This memo collects calculated maximum atomic spin moment and band gap on the k-point mesh for 10 crystals that contain cobalt. The calculations were run with PBE+U in VASP. A gap below 0.1 eV counts as zero. Unlike the other columns, the mean atomic mass comes from the formula alone, not from the calculations.

\begin{tabular}{lrrrr}
\hline
crystal & structure & mean atomic mass (u) & max. spin moment of an atom (μB) & gap on the k-point mesh (eV) \\
\hline
NaCoAsO4 & R-3 & 31.55 & 2.7 & 2.19 \\
Cs2KCoO3 & P2\_1/c & 58.84 & 2.9 & 1.86 \\
BaCo2Bi2O7 & C2 & 65.43 & 3.0 & 1.55 \\
KCoW2O8 & C2/m & 49.48 & 3.2 & 1.50 \\
VCoO3F2 & Cmcm & 27.98 & 3.2 & 1.23 \\
YCr3Co4O12 & Im-3 & 33.63 & 3.0 & 1.06 \\
BaMn2Co2O8 & C2/m & 37.93 & 3.1 & 0.96 \\
MnCoP2O8 & P2\_1/m & 25.32 & 3.9 & 0.72 \\
CaYCo4O7 & C2 & 36.67 & 2.8 & 0.26 \\
Ba5Co2BiO10 & Cm & 65.19 & 2.9 & 0.15 \\
\hline
\end{tabular}

No consistent pattern links the band gap on the k-point mesh to the maximum atomic spin moment here. At the upper end of the band gap on the k-point mesh values is NaCoAsO4, with 2.19 eV. At the lower end is Ba5Co2BiO10, with 0.15 eV.

Whether all of these crystals can be made is not something these calculations can tell. Some of them are known only on paper.